## Computed volume per atom, bulk modulus and shear modulus for a set of crystals that contain magnesium

Calculations with r2SCAN+D3(BJ) in the unnamed plane-wave code supply the volume per atom, bulk modulus and shear modulus of the 9 crystals that contain magnesium shown below. Calculations of this kind do not show whether all of these crystals can be made, and some of them exist only on paper.

```
crystal                volume per atom (Å³)  bulk modulus (GPa)  shear modulus (GPa)
MgI2 (P4_2/nmc)                       40.17                  12                    6
MgCdCl4 (C2/m)                        23.51                  23                   12
MgCuBi (half-Heusler)                 20.93                  68                   36
MgZnH4O4 (C2/m)                        7.86                  64                   42
K2MgZnF6 (Fm-3m)                      12.77                  84                   46
MgSnO3 (R-3)                          11.17                 164                   87
MgTiO3 (R-3)                          10.12                 184                   98
MgGeO3 (R-3)                           9.60                 193                  111
Mg2TiSiO6 (R3)                         9.36                 198                  112
```

The volume per atom ranges from 7.86 Å³ for MgZnH4O4 to 40.17 Å³ for MgI2. Crystals with a larger volume per atom tend, on the whole, to have a lower shear modulus.

Compare MgTiO3 and MgZnH4O4: the volume per atom is larger for MgTiO3 (10.12 Å³ against 7.86 Å³), whereas the shear modulus of MgTiO3 is higher (98 GPa against 42 GPa). This does not follow the tendency. The 5 crystals that contain oxygen have a mean volume per atom of 9.62 Å³, while the remaining crystals have a mean of 24.34 Å³.